## The mean nearest-neighbour distance and surface energy of films with (100) faces

This table gathers the mean nearest-neighbour distance and surface energy of 19 films with (100) faces, all computed at the SevenNet-l3i5 level with SevenNet.

```
crystal,crystal structure,film,mean nearest-neighbour distance (Å),surface energy (J/m²)
TaNbN2(100),Imm2,4.3 Å,2.03,3.26
Co4Ir(100),C2/m,3.6 Å,2.38,2.39
Co3Pd(100),Imm2,6.4 Å,2.40,2.34
Al4CoNiRu2(100),I4/mmm,4.2 Å,2.44,1.96
TiCu(100),P4/nmm,6.2 Å,2.55,1.86
ZrHfO4(100),P2_1,10.1 Å,2.07,1.60
RhIr3(100),I4/mmm,3.8 Å,2.50,1.43
ZrO2(100),P4_2/nmc,9.1 Å,2.08,1.27
NiSi2(100),I4/mcm,5.5 Å,2.37,1.19
HfO2(100),Pca2_1,10.5 Å,2.01,1.09
SiO2(100),rutile,10.6 Å,1.75,1.03
MgMnGe(100),P4/nmm,7.8 Å,2.54,1.01
MnGaGe(100),P4/nmm,9.9 Å,2.51,0.76
TiO2(100),P4_2/mnm,6.9 Å,1.88,0.74
NaFe2Sb2(100),I4/mmm,3.5 Å,2.58,0.71
SnSiO4(100),Pmn2_1,5.9 Å,1.78,0.57
NbVO5(100),Pmn2_1,9.3 Å,1.77,0.55
RbO(100),Immm,10.4 Å,2.15,0.37
Pb3TeSe2(100),Immm,12.8 Å,2.95,0.11
```

The spread in mean nearest-neighbour distance is bounded by SiO2(100), at 1.75 Å, and Pb3TeSe2(100), at 2.95 Å. Within this set, mean nearest-neighbour distance and surface energy vary without an evident link. Similar mean nearest-neighbour distances of 2.03 Å and 2.01 Å conceal a clear difference in surface energy between TaNbN2(100) and HfO2(100): 3.26 J/m² compared with 1.09 J/m².